This table holds calculated volume per atom and density for 8 crystals of space group P6_3/mmc. The method was LDA, and the program GPAW. The column for mean atomic mass is obtained from the formula of each crystal and not from the calculations.

```
crystal  mean atomic mass (u)  volume per atom (Å³)  density (g/cm³)
MoTe2                   117.0                 23.70              8.2
Ge                       72.6                 22.31              5.4
TaSe2                   113.0                 20.13              9.3
MoSe2                    84.6                 19.55              7.2
TaS2                     81.7                 17.73              7.7
MoS2                     53.4                 16.91              5.2
TiAs                     61.4                 16.36              6.2
C                        12.0                  5.51              3.6
```

- In general, the mean atomic mass is higher where the volume per atom is larger.
- Compared with MoSe2, Ge has a larger volume per atom, 22.31 Å³ against 19.55 Å³. Its mean atomic mass, however, is lower: 72.6 u against 84.6 u.
- The series MoS2 16.91 Å³, MoSe2 19.55 Å³, MoTe2 23.70 Å³ replaces one element by the next heavier member of its group each time. The volume per atom increases at every step.